# Computed volume per atom and density of selected crystals that contain lutetium

This table reports calculated volume per atom and density for 8 crystals that contain lutetium. The calculations used LDA in VASP. The mean atomic mass is not a result of the calculations but follows directly from the chemical formula.

```
crystal   structure  volume per atom (Å³)  mean atomic mass (u)  density (g/cm³)
RbLuS2         R-3m                  24.4                  81.1              5.5
LuY          P4/mmm                  27.4                 131.9              8.0
LuH2         P6/mmm                   9.1                  59.0             10.8
LuN       rock salt                  12.7                  94.5             12.3
LuIO         P4/nmm                  21.4                 106.0              8.2
LuNiC2         Amm2                  10.9                  64.4              9.8
LuC2           Immm                  12.7                  66.3              8.7
LuSc3    Cu3Au type                  23.2                  77.5              5.5
```

A larger volume per atom generally goes with a lower density in this set. LuY and LuSc3 run counter to this trend. The volume per atom is 27.4 Å³ for LuY and 23.2 Å³ for LuSc3, whereas the density is 8.0 g/cm³ and 5.5 g/cm³, so that the density of LuY is higher despite its larger volume per atom. LuY has more volume per atom than LuSc3 and is nonetheless denser. The explanation is its higher mean atomic mass, 131.9 u against 77.5 u, since density is the mean atomic mass over the volume per atom.